Table of formation energy and volume per atom for crystals of three elements

The table below lists the formation energy and volume per atom of 8 crystals of three elements, calculated with MACE-MPA-0 in MACE. The mean atomic mass is derived from the formula alone and is included for reference.

| crystal | structure | formation energy (eV/atom) | mean atomic mass (u) | volume per atom (Å³) |
|---|---|---|---|---|
| Na2SnCl6 | P4/mnc | -1.44 | 41.93 | 28.662 |
| Li2LaSn | Heusler | -0.49 | 67.88 | 21.461 |
| NaVS2 | P-3m1 | -1.02 | 34.51 | 18.025 |
| CdPt5As | P4/mmm | -0.25 | 166.10 | 16.664 |
| TaZn2N3 | Cmc2_1 | -0.53 | 58.96 | 12.925 |
| CoNi2Mo2 | I4mm | 0.06 | 73.64 | 12.755 |
| Zn3Cu2O5 | R3m | -1.15 | 40.32 | 12.149 |
| HfGeO4 | P4/mmm | -2.37 | 52.52 | 10.192 |

The largest volume per atom in the table belongs to Na2SnCl6, at 28.662 Å³, and the smallest to HfGeO4, at 10.192 Å³. No clear trend links the volume per atom to the formation energy across this set.